Crystals that contain silicon: calculated mean nearest-neighbour distance and density

For each of the 15 crystals that contain silicon below, the mean nearest-neighbour distance and density were calculated with CHGNet 0.3.0, using the chgnet package.

| crystal | structure | mean nearest-neighbour distance (Å) | density (g/cm³) |
|---|---|---|---|
| WSi2 | I4/mmm | 2.63 | 9.749 |
| TiSiGe | Fdd2 | 2.60 | 5.421 |
| TaSi2 | P6_222 | 2.58 | 8.950 |
| NbFeCoSi | F-43m | 2.54 | 7.792 |
| TiVSi4 | P2/c | 2.51 | 4.360 |
| Si3Ge2Sn | P3m1 | 2.44 | 4.077 |
| Cr3Mo3Si2 | R32 | 2.43 | 7.759 |
| SiO2 | fluorite | 2.02 | 3.950 |
| BaSr3Si4N8 | Cm | 1.97 | 4.523 |
| SiSn3O8 | Cmmm | 1.92 | 6.237 |
| Ti3SiO8 | Cmmm | 1.88 | 4.159 |
| ZnSiB2C | Pmn2_1 | 1.83 | 3.239 |
| Er2Si2O7 | C2/m | 1.75 | 5.800 |
| SiO2 | P6_322 | 1.62 | 2.056 |
| SiO2 | P6_3/mmc | 1.61 | 1.923 |

In terms of mean nearest-neighbour distance, WSi2 comes top with 2.63 Å and SiO2 (P6_3/mmc) bottom with 1.61 Å. On the whole, the mean nearest-neighbour distance tends to be larger where the density is higher. Compare Er2Si2O7 and Si3Ge2Sn: the density is higher for Er2Si2O7 (5.800 g/cm³ as opposed to 4.077 g/cm³), yet the mean nearest-neighbour distance of Er2Si2O7 is smaller, at 1.75 Å against 2.44 Å.